# Calculated density of states near the Fermi level and Fermi velocity for crystals that contain carbon

Calculated values of density of states near the Fermi level and Fermi velocity follow for 11 crystals that contain carbon. Method: r2SCAN. Program: Quantum ESPRESSO 7.5. The input structures had already been relaxed using PBE. Unlike the other columns, mean atomic mass is not a calculated value. It is set by the formula.

| crystal | structure | DOS within 0.2 eV of the Fermi level (states/eV per atom) | mean atomic mass (u) | mean Fermi velocity (×10⁵ m/s) |
|---|---|---|---|---|
| SiC | WC type | 0.27 | 20 | 11.5 |
| Nb2SiC | P4/mmm | 0.50 | 56 | 6.1 |
| WC | zinc blende | 0.53 | 98 | 4.2 |
| MoC | zinc blende | 0.61 | 54 | 3.8 |
| TaC | P6_3/mmc | 0.42 | 96 | 6.4 |
| NbSiC2 | P3m1 | 0.57 | 36 | 3.0 |
| NbC | rock salt | 0.35 | 52 | 8.5 |
| WC | WC type | 0.15 | 98 | 5.4 |
| VMoC2 | P4/mmm | 0.54 | 43 | 5.6 |
| TaC | rock salt | 0.32 | 96 | 9.4 |
| VC | rock salt | 0.53 | 31 | 5.0 |

The density of states near the Fermi level ranges from 0.15 states/eV per atom for WC (WC type) to 0.61 states/eV per atom for MoC. Crystals with a higher density of states near the Fermi level mostly have a lower Fermi velocity. Compare TaC (P6_3/mmc) and WC (WC type). Density of states near the Fermi level: 0.42 states/eV per atom and 0.15 states/eV per atom. Fermi velocity: 6.4 ×10⁵ m/s and 5.4 ×10⁵ m/s. So TaC (P6_3/mmc) has the higher density of states near the Fermi level but the higher Fermi velocity.